The table lists the density, mean nearest-neighbour distance and formation energy of 20 crystals that contain zirconium, calculated with PBEsol in SIESTA 5.4.2. Mean atomic mass is fixed by the formula and is not a result of the calculations.

| crystal | structure | density (g/cm³) | mean atomic mass (u) | mean nearest-neighbour distance (Å) | formation energy (eV/atom) |
|---|---|---|---|---|---|
| ZrTiH4 | C2/m | 4.950 | 24 | 1.9317 | -0.68 |
| Zr3Ti2Si3 | P6_3/mcm | 5.483 | 57 | 2.6882 | -0.94 |
| Sr3Zr2NbO9 | P4/mmm | 5.511 | 45 | 2.2043 | -3.40 |
| ScZr2HfCu4Si8 | I4mm | 6.101 | 55 | 2.5326 | -0.56 |
| Ba2Zr4SnPbO12 | Amm2 | 6.625 | 58 | 2.1682 | -3.07 |
| Zr2VCN2 | Immm | 6.816 | 46 | 2.2037 | -1.48 |
| Ba2CaZrHf2O9 | Amm2 | 7.085 | 60 | 2.1802 | -3.59 |
| Zr3HfO8 | P-42m | 7.255 | 48 | 2.0698 | -3.61 |
| Ba2ZrHfO6 | P4/mmm | 7.311 | 64 | 2.2550 | -3.55 |
| ZrPdSiGe | Pm | 7.366 | 75 | 2.5842 | -0.53 |
| ZrTe | Pnma | 7.524 | 109 | 2.8756 | -0.93 |
| ZrTiTa2Si4 | Pmmm | 8.121 | 77 | 2.5947 | -0.45 |
| Zr2Pd | I4/mmm | 8.232 | 96 | 2.8702 | -0.50 |
| Zr2HfPb3O9 | Cmmm | 8.832 | 75 | 2.1964 | -2.69 |
| Zr3HfN4 | P-6m2 | 8.951 | 64 | 2.2720 | -2.13 |
| Zr4CoAu | I422 | 8.985 | 103 | 2.7511 | -0.31 |
| ZrHfIn2 | Pmc2_1 | 9.257 | 125 | 2.8496 | -0.13 |
| Zr3WN4 | Pm-3m | 9.380 | 64 | 2.2483 | -1.69 |
| ZrHfMo2N4 | P2/m | 9.920 | 65 | 2.2021 | -1.32 |
| ZrHfCN | P2/m | 10.143 | 74 | 2.2906 | -1.65 |

ZrTe has the largest mean nearest-neighbour distance in the table, 2.8756 Å, and ZrTiH4 the smallest mean nearest-neighbour distance, 1.9317 Å. Mean nearest-neighbour distance and mean atomic mass mostly rise together: a larger mean nearest-neighbour distance usually means a higher mean atomic mass. Zr3Ti2Si3 and Zr2HfPb3O9 are an exception. With 2.6882 Å against 2.1964 Å, Zr3Ti2Si3 has the larger mean nearest-neighbour distance, yet its mean atomic mass of 57 u is lower than the 75 u of Zr2HfPb3O9.